This table gives band gaps for 7 crystals of space group I-42d. None of these values are measured. They come from vdW-DF-cx calculations carried out in VASP. All structures used here were first relaxed with r2SCAN. The mean atomic mass is included for reference. It is fixed by the formula, not computed.

\begin{tabular}{lrr}
\hline
crystal & band gap (eV) & mean atomic mass (u) \\
\hline
CdZnS2 & 1.4 & 60.48 \\
Cd2TeSe & 0.5 & 107.85 \\
Zn2TeSe & 1.1 & 84.33 \\
ZnBeS2 & 3.1 & 34.63 \\
MgZnS2 & 2.7 & 38.45 \\
Hg2TeSe & 0.0 & 151.94 \\
Mg2TeSe & 2.3 & 63.80 \\
\hline
\end{tabular}

ZnBeS2 has the largest band gap in the table (3.1 eV), and Hg2TeSe the smallest (0.0 eV). Crystals with a higher mean atomic mass mostly have a smaller band gap, though this is a tendency and not a strict rule. Compare Mg2TeSe with CdZnS2. Although Mg2TeSe has the higher mean atomic mass (63.80 u versus 60.48 u), its band gap of 2.3 eV is larger than the 1.4 eV of CdZnS2. If we separate out the 3 crystals that contain sulfur, their mean band gap comes to 2.4 eV, against 1.0 eV for the rest.